Below are maximum gap near the Fermi level and outward shift of the neighbours for 15 point defects in crystals that contain oxygen. Every value is a calculated result. The calculations used r2SCAN and were run in the unnamed code.

```
crystal      crystal structure                                                                 defect  max. gap near the Fermi level (eV)  mean outward shift of neighbours (Å)
GeSn3O8                   Cmmm                             Sn vacancy (site 1 of 2), cell of 47 atoms                               1.652                                  0.07
Ba4Zr3SnO12             P4/mmm                              O vacancy (site 2 of 5), cell of 39 atoms                               2.554                                  0.01
LaCuO2                    R-3m  O vacancy, −1.5% biaxial strain in the (0001) plane, cell of 27 atoms                               1.687                                 −0.27
Na2MoO4                 spinel                                           Na vacancy, cell of 27 atoms                               4.704                                  0.09
AlGa2InO6                   Cm                      Al-on-Ga antisite (6-fold site), cell of 30 atoms                               2.622                                 −0.06
Mg2ZnO3                  P-3m1                                           Zn vacancy, cell of 23 atoms                               4.180                                  0.08
Ba3MgTaNbO9               P3m1                             Ba vacancy (site 1 of 3), cell of 29 atoms                               3.236                                  0.03
SiGe3O8                   C2/m                                    Ge-on-Si antisite, cell of 48 atoms                               3.186                                  0.07
MnNiO3                     R-3                                           Mn vacancy, cell of 39 atoms                               0.288                                  0.17
AlGa3O6                     R3                             Ga vacancy (site 2 of 3), cell of 39 atoms                               3.356                                  0.15
ThHf2O6                  P-31m                                            O vacancy, cell of 26 atoms                               3.101                                  0.02
RbBe2BO3F2                 R32                                           Be vacancy, cell of 35 atoms                               5.899                                  0.11
SiGe2SnO8                   P1                              O vacancy (site 2 of 8), cell of 35 atoms                               3.866                                 −0.26
LiTaO3                     R3c                                           Ta vacancy, cell of 39 atoms                               2.154                                  0.24
LaYAl2O6                   R32                                            Y vacancy, cell of 39 atoms                               4.914                                  0.21
```

The maximum gap near the Fermi level does not follow the outward shift of the neighbours in any clear way here. The outward shift of the neighbours is largest for the Ta vacancy in LiTaO3 (0.24 Å) and smallest for the O vacancy in LaCuO2 (−0.27 Å).